Calculated change in volume per atom, maximum gap near the Fermi level and distance to the site's neighbours for indium-doped crystals

The table lists change in volume per atom, maximum gap near the Fermi level and distance to the site's neighbours for 11 indium-doped crystals, calculated with PBEsol in VASP.

| crystal | crystal structure | defect | change in volume (%) | max. gap near the Fermi level (eV) | mean distance to neighbours (Å) |
|---|---|---|---|---|---|
| BN | zinc blende | In-doped, cell of 54 atoms | 5.177 | 3.80 | 1.91 |
| TiSiO4 | F-43m | In-doped, cell of 24 atoms | 4.149 | 3.76 | 1.98 |
| Zn2SiO4 | I-42d | In-doped, cell of 28 atoms | 4.915 | 2.09 | 2.04 |
| MgTiO3 | R3c | In-doped, cell of 40 atoms | 2.067 | 3.25 | 2.08 |
| Al4GaN5 | R3m | In-doped, cell of 40 atoms | 1.731 | 2.56 | 2.08 |
| Al5BN6 | R3 | In-doped, cell of 48 atoms | 1.620 | 3.78 | 2.12 |
| HfSnO4 | Pmn2_1 | In-doped, cell of 24 atoms | 1.431 | 2.15 | 2.16 |
| Ba2TiPbO6 | Fm-3m | In-doped, cell of 40 atoms | -0.202 | 1.49 | 2.17 |
| Mg3CdF8 | Cmcm | In-doped, cell of 24 atoms | 6.285 | 3.83 | 2.19 |
| Sc5AlN6 | C2/m | In-doped, cell of 24 atoms | 1.097 | 0.49 | 2.28 |
| Mg2Cd2Te3S | Pmm2 | In-doped, cell of 32 atoms | 1.081 | 0.97 | 2.89 |

The data show a tendency for a larger change in volume per atom to go with a larger maximum gap near the Fermi level. The tendency does not hold for In-doped Zn2SiO4 compared with In-doped Al5BN6. Although the change in volume per atom of In-doped Zn2SiO4 is larger (4.915 % against 1.620 %), its maximum gap near the Fermi level, 2.09 eV, is smaller than the 3.78 eV of In-doped Al5BN6. The largest maximum gap near the Fermi level in the table belongs to In-doped Mg3CdF8 (3.83 eV), the smallest to In-doped Sc5AlN6 (0.49 eV).